Using WC in SIESTA, we computed the band gap, density and mean nearest-neighbour distance of 14 crystals of space group R3m. The table summarizes what came out.

```
crystal     band gap (eV)  density (g/cm³)  mean nearest-neighbour distance (Å)
In2SbAs             0.000            5.537                               2.7033
Cd2Hg5Se7           0.000            7.154                               2.6731
Ga3In2Sb4P          0.000            5.334                               2.6222
Al5Sb4As            0.439            4.083                               2.6152
Ga5Sb4As            0.000            5.408                               2.6038
ZnCdTeSe            0.716            5.598                               2.5540
AlIn6As3P4          0.237            4.826                               2.5425
Ga3BSb4             0.000            5.573                               2.5187
Zn2TeS              0.302            4.995                               2.4207
B5Sb4As             0.757            5.869                               2.2173
GaIn3N4             0.000            6.596                               2.0891
Si2GeC              0.000            3.885                               2.0398
RbBrO3              3.209            4.191                               1.9620
TiGe2N4             1.319            5.601                               1.9447
```

In this table, band gap and density show no clear relation to each other. Of the crystals listed, Cd2Hg5Se7 has the highest density (7.154 g/cm³) and Si2GeC has the lowest density (3.885 g/cm³).